Results for films that contain magnesium: minimum direct gap, electron affinity and mean nearest-neighbour distance

Using VASP at the LDA level, I obtained the minimum direct gap, electron affinity and mean nearest-neighbour distance of 13 films that contain magnesium, as listed below.

| crystal | crystal structure | film | minimum direct gap (eV) | electron affinity (eV) | mean nearest-neighbour distance (Å) |
|---|---|---|---|---|---|
| MgSiO3(001) | Pnma | 4.7 Å | 3.559 | 2.904 | 1.762 |
| MgGeN2(100) | Pna2_1 | 8.2 Å | 1.433 | 3.737 | 1.837 |
| MgZn2O3(11-20) | P3m1 | 6.4 Å | 1.843 | 4.116 | 1.882 |
| MgZn3O4(11-20) | P3m1 | 8.0 Å | 1.685 | 4.391 | 1.901 |
| Mg3ZnO4(11-20) | P3m1 | 8.0 Å | 2.311 | 3.330 | 1.909 |
| MgSnO3(0001) | R-3 | 13.9 Å | 3.171 | 3.232 | 1.993 |
| MgCd3O4(110) | – | 14 Å, Mg at the surface | 0.389 | 5.048 | 2.071 |
| MgO(001) | rock salt | 10.4 Å | 3.773 | 1.736 | 2.075 |
| MgS(10-10) | P6_3mc | 10.3 Å | 2.484 | 3.835 | 2.362 |
| MgSiAs2(110) | I-42d | 10.5 Å | 0.909 | 4.466 | 2.378 |
| MgSe(001) | rock salt | 13.6 Å | 2.107 | 3.731 | 2.655 |
| MgCdTe2(11-20) | P3m1 | 4.5 Å | 2.554 | 3.417 | 2.709 |
| MgTe(10-10) | wurtzite | 15.8 Å | 2.403 | 3.604 | 2.727 |

The mean nearest-neighbour distance is largest for MgTe(10-10), with 2.727 Å, and smallest for MgSiO3(001), with 1.762 Å. In this table I find no clear relation between the minimum direct gap and the mean nearest-neighbour distance.